The table covers 9 gallium vacancies. Each row gives maximum shift of a host atom, outward shift of the neighbours and defect formation energy as calculated with PBEsol, using VASP.

```
crystal     crystal structure                                              defect  max. shift of a host atom (Å)  mean outward shift of neighbours (Å)  defect formation energy (eV)
GaBP2                     R3m                        Ga vacancy, cell of 27 atoms                           0.45                                 −0.33                          1.90
Ga4SnSe7                   Pc          Ga vacancy (site 3 of 4), cell of 23 atoms                           1.40                                 −0.17                          2.73
AlGaAsP                  Pmm2                        Ga vacancy, cell of 31 atoms                           0.27                                 −0.16                          4.05
GaRu3                P6_3/mmc                        Ga vacancy, cell of 23 atoms                           0.11                                 −0.06                          2.62
Hf6Ga2Fe                P-62m                        Ga vacancy, cell of 26 atoms                           0.20                                 −0.03                          3.17
AlGa2InSe6                 R3          Ga vacancy (site 1 of 2), cell of 29 atoms                           0.35                                 −0.01                          3.19
AlGa2N3                  P3m1          Ga vacancy (site 2 of 4), cell of 47 atoms                           0.24                                  0.19                          7.50
Ga2PN                     R3m  Ga vacancy (next to 3 N and 1 P), cell of 27 atoms                           0.44                                  0.25                          2.94
Ga2CdGeN4                 I-4          Ga vacancy (site 1 of 2), cell of 31 atoms                           0.34                                  0.34                          6.95
```

I see a tendency for the defect formation energy to be higher in crystals whose outward shift of the neighbours is larger. The Ga vacancy in Ga2PN and the Ga vacancy in AlGaAsP go against this: the Ga vacancy in Ga2PN has the larger outward shift of the neighbours (0.25 Å against −0.16 Å), yet its defect formation energy is lower, 2.94 eV against 4.05 eV. Of the crystals in the table, 3 contain nitrogen. Their mean outward shift of the neighbours is 0.26 Å, against −0.13 Å for the others. Each defect is neutral, and its energy is for atoms exchanged with the pure elements.